Table of minimum optical phonon frequency and volume per atom for crystals of two elements

Data: minimum optical phonon frequency and volume per atom of 10 crystals of two elements, each value calculated in the unnamed code with PBEsol.

```
crystal	structure	min. optical phonon at Γ (cm⁻¹)	volume per atom (Å³)
Li3Y	Fm-3m	222	22.721
TaMo2	P-3m1	167	15.988
Al3Ru2	P-3m1	155	15.240
TiBr2	fluorite	154	23.042
Sc3N2	R-3m	139	13.930
Ni2Cu7	P-31m	109	11.045
In3Ag2	P-3m1	53	22.260
MgTe3	P-42_1m	30	32.771
NaAu2	P6/mmm	23	18.585
GeO2	C222_1	-65	16.364
```

The volume per atom ranges from 11.045 Å³ for Ni2Cu7 to 32.771 Å³ for MgTe3. Between the volume per atom and the minimum optical phonon frequency there is no clear relation in this data.

The table reports imaginary frequencies as negative values. A structure with at least one of them is not stable in the form shown.